Calculated maximum shift of a host atom and outward shift of the neighbours of point defects in crystals that contain hafnium

Calculated maximum shift of a host atom and outward shift of the neighbours are tabulated for 6 point defects in crystals that contain hafnium. Calculations were done with CHGNet 0.3.0+D3(BJ) in the chgnet package.

```
crystal    crystal structure                                                                   defect  max. shift of a host atom (Å)  mean outward shift of neighbours (Å)
Li2HfWO6                  R3                                             Hf vacancy, cell of 39 atoms                            0.6                                  0.19
ZrHfTi2O8                I-4                               Ti vacancy (site 1 of 2), cell of 23 atoms                            0.3                                  0.21
HfO2                       –                                      Hf vacancy, sheet, cell of 35 atoms                            0.3                                  0.28
ZrHfSi2O8              I-4m2                                             Zr vacancy, cell of 47 atoms                            0.2                                  0.10
HfSe2              CdI2 type  Se vacancy, −0.75% biaxial strain in the (0001) plane, cell of 26 atoms                            0.1                                  0.13
Ba2HfTiO6              Fm-3m                                             Hf vacancy, cell of 39 atoms                            0.1                                  0.08
```

The largest outward shift of the neighbours is found for the Hf vacancy in HfO2 (0.28 Å), the smallest for the Hf vacancy in Ba2HfTiO6 (0.08 Å). A tendency is seen: as the outward shift of the neighbours rises, the maximum shift of a host atom mostly rises with it. Against this trend, the maximum shift of a host atom of the Hf vacancy in HfO2 (0.3 Å) is smaller than that of the Hf vacancy in Li2HfWO6 (0.6 Å), even though the outward shift of the neighbours of the Hf vacancy in HfO2 (0.28 Å) is larger than that of the Hf vacancy in Li2HfWO6 (0.19 Å).